**Computed mean nearest-neighbour distance and in-plane Young's modulus of sheets that contain bismuth**

The table below lists the mean nearest-neighbour distance and in-plane Young's modulus of 13 sheets that contain bismuth, all calculated with PET-OMAD-S in UPET 0.3.1.

| crystal | mean nearest-neighbour distance (Å) | in-plane Young's modulus (N/m) |
|---|---|---|
| Bi2TeSe2 | 2.9588 | 38.47 |
| BiSbTe3 | 3.0389 | 39.74 |
| InBiSb2Te6 | 2.9811 | 45.20 |
| BiSbSe3 | 2.8453 | 46.84 |
| SnBiSbTe4 | 3.0565 | 48.06 |
| Bi4Te3Se2S | 2.9555 | 49.81 |
| SnBiSbSe4 | 2.8753 | 52.90 |
| BiSbS3 | 2.7231 | 54.35 |
| GeBi2Te2Se2 | 2.9107 | 57.00 |
| GeBi2Te4 | 3.0042 | 58.42 |
| SnBiSbS4 | 2.7583 | 60.43 |
| GeBi2S4 | 2.6870 | 64.28 |
| Ge2Bi2S5 | 2.6942 | 99.98 |

- The mean nearest-neighbour distance and the in-plane Young's modulus broadly move in opposite directions here, with a larger mean nearest-neighbour distance typically paired with a lower in-plane Young's modulus.
- One exception to this is GeBi2Te4, which has a larger mean nearest-neighbour distance than BiSbSe3 (3.0042 Å against 2.8453 Å), yet its in-plane Young's modulus of 58.42 N/m is higher than the 46.84 N/m of BiSbSe3.
- Likewise, SnBiSbTe4 has a larger mean nearest-neighbour distance than Bi2TeSe2, with 3.0565 Å against 2.9588 Å, and still its in-plane Young's modulus of 48.06 N/m is higher than the 38.47 N/m found for Bi2TeSe2.
- For the 4 crystals that contain germanium, the in-plane Young's modulus averages 69.92 N/m, whereas the other crystals come to 48.42 N/m on average.
- GeBi2S4 and Ge2Bi2S5 have nearly the same mean nearest-neighbour distance, 2.6870 Å and 2.6942 Å, yet their in-plane Young's modulus differs clearly, at 64.28 N/m and 99.98 N/m.
- The highest in-plane Young's modulus in the table belongs to Ge2Bi2S5 (99.98 N/m), and the lowest to Bi2TeSe2 (38.47 N/m).